The table below lists the band gaps of 9 crystals of space group Imm2, as calculated with HSE06 in VASP. These calculations start from structures that had already been relaxed with r2SCAN. The mean atomic mass given in the table is not a result of the calculations but follows directly from the formula.

| crystal | mean atomic mass (u) | band gap (eV) |
|---|---|---|
| Ba3SrNi4O8 | 53.90 | 2.94 |
| Ga5Sb2As3 | 81.69 | 0.69 |
| In2GeTe2S2 | 88.80 | 0.00 |
| Al4GaSb5 | 78.65 | 1.62 |
| Al5Sb2As3 | 60.32 | 1.39 |
| AlIn2SbAs2 | 88.04 | 0.69 |
| AlGaBSb3 | 78.80 | 0.60 |
| K2TaNbO6 | 44.80 | 3.42 |
| In5Sb2As3 | 104.24 | 0.00 |

A regular decrease in the band gap is seen when a single element is replaced by heavier members of its group: Al5Sb2As3 1.39 eV, Ga5Sb2As3 0.69 eV, In5Sb2As3 0.00 eV. The mean atomic mass and the band gap move in opposite directions in most cases, though not in every pair of crystals. AlIn2SbAs2 departs from this tendency. Its mean atomic mass is higher than that of AlGaBSb3 (88.04 u against 78.80 u), yet its band gap is larger (0.69 eV against 0.60 eV). The 3 crystals that contain indium have a mean band gap of 0.23 eV, compared with 1.78 eV for the remainder.